Calculated values of band gaps for crystals of space group Cmc2_1 that contain tellurium

For 16 crystals of space group Cmc2_1 that contain tellurium, the following table gives the band gaps. These values come from calculations with r2SCAN, carried out in VASP. Unlike the other columns, the mean atomic mass is not computed from the calculations. It is fixed by the formula alone. These calculations cannot tell us whether each of the crystals can be made, and some of them have so far existed only on paper.

| crystal | mean atomic mass (u) | band gap (eV) |
|---|---|---|
| GeSnTe4 | 117.0 | 0.0 |
| LaTaTe4 | 138.4 | 0.0 |
| ZrGeTe4 | 112.4 | 0.6 |
| HfGeTe4 | 126.9 | 0.6 |
| Cd2HgTe3 | 134.7 | 0.6 |
| Cd3TeSe2 | 103.8 | 0.7 |
| Cs2Te3 | 129.7 | 0.8 |
| RbKTe3 | 101.5 | 0.8 |
| MgCd2TeSe2 | 89.1 | 1.1 |
| Cd3TeS2 | 88.2 | 1.4 |
| Zn2CdTe3 | 104.3 | 1.6 |
| MgZnCdTeSe2 | 81.3 | 1.6 |
| MgZn2TeSe2 | 73.4 | 1.6 |
| MgCd2Te3 | 105.3 | 1.8 |
| Zn3Te2S | 80.6 | 2.1 |
| Zn3TeS2 | 64.6 | 2.4 |

A close similarity in mean atomic mass does not guarantee one in band gap. Cd3TeSe2 (103.8 u) and MgCd2Te3 (105.3 u) are a case in point, with a band gap of 0.7 eV and 1.8 eV. As a tendency, the crystals whose mean atomic mass is higher show a smaller band gap, even if a few do not fit. MgCd2Te3 and MgCd2TeSe2 run against this tendency. MgCd2Te3 has the higher mean atomic mass (105.3 u against 89.1 u), while its band gap of 1.8 eV is larger than the 1.1 eV of MgCd2TeSe2. Grouping the table in two, the 5 crystals that contain zinc reach a mean band gap of 1.9 eV, and the other crystals one of 0.8 eV.